Quantum ESPRESSO calculations with PBEsol gave the volume per atom, formation energy and density of the 9 crystals of space group Amm2 set out in the table.

| crystal | volume per atom (Å³) | formation energy (eV/atom) | density (g/cm³) |
|---|---|---|---|
| TiVSi4 | 13.290 | -0.525 | 4.397 |
| Ti2NbVSi8 | 13.802 | -0.550 | 4.655 |
| AlGaIn2Sb3As | 30.035 | -0.117 | 5.297 |
| GaIn3AsN3 | 17.044 | -0.022 | 6.468 |
| Al7Co4CuRh2 | 12.066 | -0.658 | 6.822 |
| Ti2TaNi3Ge3 | 13.604 | -0.626 | 9.096 |
| Ni5PdGe3 | 12.123 | -0.350 | 9.402 |
| Au2BrCl | 20.810 | 0.073 | 10.159 |
| Ta2VRu3Si3 | 14.048 | -0.616 | 10.511 |

Taken across the table, the crystals with the larger volume per atom mostly show the higher formation energy too. It does not hold for Ta2VRu3Si3 against Ni5PdGe3: volume per atom 14.048 Å³ against 12.123 Å³, but formation energy -0.616 eV/atom against -0.350 eV/atom, so the formation energy of Ta2VRu3Si3 is lower.